## Results for crystals of space group P2_13 (minimum direct gap and elastic constant C44)

For this table I ran VASP with PBE on 6 crystals of space group P2_13 and took their minimum direct gap and elastic constant C44 from the output.

| crystal | minimum direct gap (eV) | C44 (GPa) |
|---|---|---|
| HfSO | 3.56 | 59.40 |
| ZrSO | 3.08 | 53.21 |
| Al2AsP | 0.70 | 47.35 |
| OsSi | 0.55 | 150.88 |
| RuSi | 0.32 | 135.43 |
| FeSi | 0.17 | 151.92 |

Of all the crystals here, HfSO has the largest minimum direct gap, 3.56 eV, and FeSi the smallest minimum direct gap, 0.17 eV. As far as I can see, elastic constant C44 tends to drop as minimum direct gap rises in this set. An exception I noticed is HfSO: its minimum direct gap of 3.56 eV is above the 0.70 eV of Al2AsP, but its elastic constant C44, 59.40 GPa, is higher than the 47.35 GPa I get for Al2AsP. If I take only the 3 crystals that contain silicon, the minimum direct gap averages 0.35 eV. The others average 2.45 eV.